# Point defects in crystals that contain titanium: density of states near the Fermi level, distance to the site's neighbours and change in volume per atom

The unnamed code was used to calculate density of states near the Fermi level, distance to the site's neighbours and change in volume per atom at the r2SCAN level for 10 point defects in crystals that contain titanium, and the table reports the values obtained.

| crystal | crystal structure | defect | DOS within 0.4 eV of the Fermi level (states/eV per atom) | mean distance to neighbours (Å) | change in volume (%) |
|---|---|---|---|---|---|
| Hf2Ti4C3N3 | Cm | 25% Fe | 0.290 | 2.151 | -2.39 |
| Ti2CuSb3 | P-4m2 | As-doped, cell of 24 atoms | 0.650 | 2.729 | -1.37 |
| Ti | hcp | Rh-doped, cell of 36 atoms | 1.176 | 2.869 | -0.95 |
| TiS | NiAs type | V-doped, cell of 36 atoms | 0.625 | 2.450 | -0.59 |
| TiAlCu2 | Heusler | Nb-doped, cell of 32 atoms | 0.442 | 2.642 | 0.54 |
| Ti3CN2 | P-3m1 | 5.56% B | 0.334 | 2.149 | 0.61 |
| ZrTi3Si8 | Amm2 | 4.17% Ge | 0.268 | 2.539 | 0.64 |
| Ti3NiSi4 | Pm | 12.5% Ge | 0.495 | 2.624 | 0.91 |
| TiCr2 | cubic Laves | Hf-doped, cell of 24 atoms | 0.604 | 2.893 | 1.35 |
| Ti5Ge3O | P6_3/mcm | Zr-doped, cell of 36 atoms | 0.540 | 2.695 | 1.48 |

In general, where the distance to the site's neighbours is larger, the density of states near the Fermi level is higher too. The tendency does not hold for Nb-doped TiAlCu2 compared with V-doped TiS. Although the distance to the site's neighbours of Nb-doped TiAlCu2 is larger (2.642 Å against 2.450 Å), its density of states near the Fermi level, 0.442 states/eV per atom, is lower than the 0.625 states/eV per atom of V-doped TiS. Distance to the site's neighbours ranges from 2.149 Å for Ti3CN2 with 5.56% B to 2.893 Å for Hf-doped TiCr2. The distance to the site's neighbours is almost equal for Rh-doped Ti (2.869 Å) and Hf-doped TiCr2 (2.893 Å). The density of states near the Fermi level, however, differs clearly: 1.176 states/eV per atom against 0.604 states/eV per atom.